Effective hole mass, effective electron mass and minimum direct gap of crystals of three elements

Below are effective hole mass, effective electron mass and minimum direct gap of 7 crystals of three elements. All values were calculated in VASP with PBE+rVV10L+U. Geometries come from a prior relaxation with PBEsol.

```
crystal           hole mass (mₑ)  electron mass (mₑ)  minimum direct gap (eV)
CdGeN2 (R-3m)                0.6               0.110                    0.956
ZnGeN2 (R-3m)                0.7               0.349                    1.270
Na5Br2Cl3 (Immm)             1.3               0.357                    4.265
MgGeN2 (R-3m)                0.7               0.397                    2.872
Si3GeO8 (C2)                 2.5               0.589                    4.548
Si3SnO8 (C2)                 3.8               0.689                    3.521
TiSi3O8 (C2)                 2.9               5.715                    5.046
```

Crystals with a larger effective electron mass mostly have a larger effective hole mass. MgGeN2 is an exception: its effective electron mass is larger than that of Na5Br2Cl3 (0.397 mₑ against 0.357 mₑ), yet its effective hole mass is smaller (0.7 mₑ against 1.3 mₑ). Mean effective hole mass: 3.1 mₑ for the 3 crystals that contain oxygen, 0.8 mₑ for the rest. The largest effective hole mass belongs to Si3SnO8, at 3.8 mₑ. The smallest effective hole mass belongs to CdGeN2, at 0.6 mₑ.